# Formation energy and mean nearest-neighbour distance for a set of crystals that contain gallium

The table covers 11 crystals that contain gallium. Each row gives formation energy and mean nearest-neighbour distance as calculated with HSE06, using the unnamed plane-wave code.

| crystal | structure | formation energy (eV/atom) | mean nearest-neighbour distance (Å) |
|---|---|---|---|
| BaGa2O4 | P6_322 | -2.293 | 1.9792 |
| BaCaGaRuO6 | F-43m | -2.020 | 2.1056 |
| GaMoO4 | Cmmm | -1.843 | 1.9265 |
| AlGaCu2Se2S2 | C2 | -0.784 | 2.3238 |
| GaCuSeS | Cc | -0.682 | 2.3332 |
| Ga2Cu2TeS3 | C2 | -0.621 | 2.3493 |
| GaAgSe2 | I-42d | -0.580 | 2.4861 |
| Ga2CuAgTe2S2 | C2 | -0.494 | 2.4399 |
| AgGaS2 | P3m1 | -0.481 | 2.4459 |
| Ga6As5N | P31m | -0.379 | 2.2445 |
| Al5GaIn2Sb4As4 | P1 | -0.191 | 2.5401 |

As a rule, though not a strict one, a crystal with a higher formation energy also has a larger mean nearest-neighbour distance. Compare Ga6As5N with Ga2Cu2TeS3. The formation energy is -0.379 eV/atom for Ga6As5N and -0.621 eV/atom for Ga2Cu2TeS3. The mean nearest-neighbour distance is 2.2445 Å and 2.3493 Å. So Ga6As5N has the higher formation energy and yet the smaller mean nearest-neighbour distance. Of all the crystals here, Al5GaIn2Sb4As4 comes out with the largest mean nearest-neighbour distance (2.5401 Å), while GaMoO4 has the smallest (1.9265 Å).